Films that contain magnesium: minimum direct gap and surface energy

Ran 11 films that contain magnesium in VASP with HSE06. The table lists the resulting minimum direct gap and surface energy.

```
crystal,crystal structure,film,minimum direct gap (eV),surface energy (J/m²)
Sr2MgSb2(100),Cmc2_1,4.7 Å,1.0,0.677
Mg3N2(11-20),R-3c,5.4 Å,1.0,1.620
Mg2C(111),antifluorite,12.5 Å,1.4,0.963
MgZn2P2(11-20),P-3m1,9.8 Å,1.4,0.834
BaMg2As2(11-20),P-3m1,11.2 Å,1.8,0.717
Mg3BN3(110),P4/mmm,8.7 Å,2.0,0.758
MgHgTe2(110),I-42d,11.4 Å,2.1,0.234
SrMg2As2(10-11),P-3m1,16.9 Å,2.2,0.518
MgNiO3(0001),R-3,13.5 Å,2.7,0.894
MgGeO3(10-11),R-3,16.4 Å,4.3,1.698
MgS(11-20),wurtzite,18.1 Å,4.5,0.586
```

Checked minimum direct gap against surface energy. No clear relation in this set.